## Degree of spin polarisation near the Fermi level, mean nearest-neighbour distance and net spin moment per atom calculated for crystals of three elements

We consider 6 crystals of three elements. Their degree of spin polarisation near the Fermi level, mean nearest-neighbour distance and net spin moment per atom were calculated at the rSCAN level with GPAW and are listed in the table.

| crystal | degree of spin polarisation (%) | mean nearest-neighbour distance (Å) | net moment per atom (μB) |
|---|---|---|---|
| NiRh2Sn (Heusler) | 84 | 2.664 | 0.310 |
| NbMnRu2 (Heusler) | 70 | 2.675 | 1.056 |
| MnRh2Sn (Heusler) | 51 | 2.714 | 1.252 |
| TiSnH6 (Fm-3m) | 99 | 1.835 | 0.249 |
| VNiSi (half-Heusler) | 96 | 2.360 | 0.329 |
| NiMoSi (half-Heusler) | 35 | 2.414 | 0.620 |

The values of the degree of spin polarisation near the Fermi level span a range between NiMoSi, at 35 %, and TiSnH6, at 99 %. As a rule, though not without exceptions, the crystals with the larger net spin moments per atom show the lower degrees of spin polarisation near the Fermi level. An example that departs from the trend is NbMnRu2. Its net spin moment per atom of 1.056 μB lies above the 0.620 μB of NiMoSi, yet its degree of spin polarisation near the Fermi level is higher: 70 % against 35 %.